Computed change in volume per atom, density of states near the Fermi level and distance to the site's neighbours for point defects in crystals that contain silicon

Listed below are 8 point defects in crystals that contain silicon together with their change in volume per atom, density of states near the Fermi level and distance to the site's neighbours. These values were obtained from PBE calculations in GPAW 26.7.0.

\begin{tabular}{lrrrrr}
\hline
crystal & crystal structure & defect & change in volume (\%) & DOS within 0.4 eV of the Fermi level (states/eV per atom) & mean distance to neighbours (Å) \\
\hline
SiGe2C & Pmm2 & B-doped, cell of 32 atoms & 0.885 & 0.205 & 2.09 \\
Si2GeC & P-4m2 & 6.25\% Ga & -0.460 & 0.164 & 2.14 \\
NiPtSi2 & Pmn2\_1 & 25\% Fe & -3.554 & 0.315 & 2.51 \\
NbSiC2 & P3m1 & 16.7\% Bi & 9.180 & 0.301 & 2.51 \\
Si3Ge4Sn & P3m1 & Sb-doped, cell of 32 atoms & 0.214 & 0.140 & 2.65 \\
LaInPtSi2 & Pmm2 & 25\% Ge & 1.840 & 0.368 & 2.67 \\
ZrSi & Pnma & 12.5\% Nb, −0.75\% biaxial strain in the (010) plane & -0.830 & 0.348 & 2.75 \\
ZrTiSi2Ge2 & C2 & 25\% Al & 1.749 & 0.448 & 2.85 \\
\hline
\end{tabular}

A tendency is apparent: where the density of states near the Fermi level is higher, the distance to the site's neighbours is usually larger as well. This does not hold for B-doped SiGe2C and Sb-doped Si3Ge4Sn. The density of states near the Fermi level is 0.205 states/eV per atom for B-doped SiGe2C and 0.140 states/eV per atom for Sb-doped Si3Ge4Sn, whereas the distance to the site's neighbours is 2.09 Å for B-doped SiGe2C and 2.65 Å for Sb-doped Si3Ge4Sn, so that the distance to the site's neighbours of B-doped SiGe2C is smaller. The distance to the site's neighbours ranges from 2.09 Å for B-doped SiGe2C to 2.85 Å for ZrTiSi2Ge2 with 25% Al.